# Table: work function, surface energy and density of states near the Fermi level of films with (110) faces

Each row of the table is one of 16 films with (110) faces. The columns hold work function, surface energy and density of states near the Fermi level, and these were computed in VASP with r2SCAN.

```
crystal        crystal structure   film  work function (eV)  surface energy (J/m²)  DOS within 0.2 eV of the Fermi level (states/eV per atom)
RuMoSi(110)         half-Heusler  8.1 Å                 4.4                   2.61                                                        0.6
IrO2(110)               I4_1/amd  4.1 Å                 5.3                   2.08                                                        0.8
ZrTiNbN3(110)               I4mm  6.6 Å                 2.4                   1.44                                                        0.4
LiHg(110)              CsCl type  9.2 Å                 3.5                   0.57                                                        0.4
Ru(110)                      fcc  4.0 Å                 4.4                   2.95                                                        1.5
MoAs2(110)                  C2/m  9.1 Å                 4.8                   1.11                                                        0.6
Ta5CoMo4(110)             P4/mmm  6.8 Å                 4.8                   2.77                                                        0.9
AlPt(110)              CsCl type  6.5 Å                 4.9                   1.10                                                        0.4
ZrTi2CN2(110)             I4/mmm  4.4 Å                 2.6                   1.45                                                        0.5
NiCu2Ag(110)                P4mm  7.6 Å                 4.6                   1.55                                                        0.6
ThGa4Co(110)                Cmcm  8.0 Å                 3.7                   1.41                                                        0.6
ZrAu2(110)                I4/mmm  5.0 Å                 4.3                   1.15                                                        0.5
Li2CdGe(110)             Heusler  9.0 Å                 3.5                   0.49                                                        0.2
VO2(110)                P4_2/mnm  6.4 Å                 5.5                   0.34                                                        0.2
TaAlCo2(110)             Heusler  4.2 Å                 4.6                   2.65                                                        0.8
Nb2PtRu(110)              P4/mmm  8.1 Å                 4.5                   2.46                                                        0.9
```

For the surface energy, the two ends of the range are Ru(110) and VO2(110). Ru(110) sits at the top with 2.95 J/m², and VO2(110) sits at the bottom with 0.34 J/m². On the whole, a higher density of states near the Fermi level goes with a higher surface energy in this table. A few crystals may not follow this. Not every pair fits. Compare MoAs2(110) (density of states near the Fermi level 0.6 states/eV per atom, surface energy 1.11 J/m²) with ZrTiNbN3(110) (density of states near the Fermi level 0.4 states/eV per atom, surface energy 1.44 J/m²). The density of states near the Fermi level is higher for MoAs2(110), and yet the surface energy is lower. IrO2(110) and RuMoSi(110) also go against the tendency. With 0.8 states/eV per atom, the density of states near the Fermi level of IrO2(110) is higher than the 0.6 states/eV per atom of RuMoSi(110). Its surface energy, however, is lower, at 2.08 J/m² compared with 2.61 J/m². Averaged over the 3 crystals that contain ruthenium, the surface energy is 2.67 J/m². Averaged over all other crystals, it is 1.39 J/m².